This table holds the band gaps that I calculated for 8 crystals with the zinc-blende structure. The calculations were done with PBE in PySCF 2.15.1. I took the crystal structures from a previous relaxation with r2SCAN. I did not calculate the mean atomic mass. It is taken from the formula of each crystal.

```json
[
  {"crystal": "TiSb", "mean atomic mass (u)": 85, "band gap (eV)": 0.00},
  {"crystal": "PdSb", "mean atomic mass (u)": 114, "band gap (eV)": 0.00},
  {"crystal": "InAs", "mean atomic mass (u)": 95, "band gap (eV)": 0.00},
  {"crystal": "InSb", "mean atomic mass (u)": 118, "band gap (eV)": 0.00},
  {"crystal": "ZrC", "mean atomic mass (u)": 52, "band gap (eV)": 0.48},
  {"crystal": "SiGe", "mean atomic mass (u)": 50, "band gap (eV)": 0.55},
  {"crystal": "InP", "mean atomic mass (u)": 73, "band gap (eV)": 0.57},
  {"crystal": "SiC", "mean atomic mass (u)": 20, "band gap (eV)": 1.41}
]
```

The 3 crystals that contain antimony have a mean band gap of 0.00 eV. The others have a mean of 0.60 eV. Sorting by mean atomic mass shows a tendency: the crystals with a higher mean atomic mass mostly have a smaller band gap. InP and ZrC are an exception. InP has the higher mean atomic mass (73 u against 52 u). Yet its band gap is larger, at 0.57 eV against 0.48 eV.

Band gaps calculated with PBE are usually smaller than measured ones.